# Calculated ionisation energy, minimum direct gap and electron affinity of films with (110) faces

Below are 9 films with (110) faces with their ionisation energy, minimum direct gap and electron affinity. Every value comes from an HSE06@PBE calculation in GPAW 26.7.0. The geometries are those obtained by relaxing each crystal with PBEsol.

| crystal | crystal structure | film | ionisation energy (eV) | minimum direct gap (eV) | electron affinity (eV) |
|---|---|---|---|---|---|
| RbH(110) | rock salt | 12.6 Å | 3.9 | 3.5 | 0.757 |
| Cs2RbI3(110) | I4/mmm | 11.3 Å | 6.1 | 4.8 | 1.308 |
| LiI(110) | rock salt | 4.2 Å | 6.6 | 4.7 | 1.898 |
| BaCaTe2(110) | – | 10 Å, Ca at the surface | 5.1 | 2.6 | 2.666 |
| ZrSiO4(110) | – | 9 Å, O at the surface | 9.1 | 6.4 | 2.704 |
| KInS2(110) | I-42d | 10.1 Å | 6.1 | 3.2 | 2.832 |
| AlP(110) | zinc blende | 11.6 Å | 6.2 | 2.4 | 4.261 |
| AlAs(110) | zinc blende | 10.0 Å | 5.7 | 1.9 | 4.362 |
| SnSeS(110) | – | 8 Å, S at the surface | 6.3 | 1.5 | 4.870 |

The largest electron affinity belongs to SnSeS(110) (4.870 eV), the smallest electron affinity to RbH(110) (0.757 eV). In general, the minimum direct gap is smaller where the electron affinity is larger, though not in every case. ZrSiO4(110) and RbH(110) go against the tendency. With 2.704 eV against 0.757 eV, the electron affinity of ZrSiO4(110) is larger, while its minimum direct gap, 6.4 eV, is larger than that of RbH(110), 3.5 eV.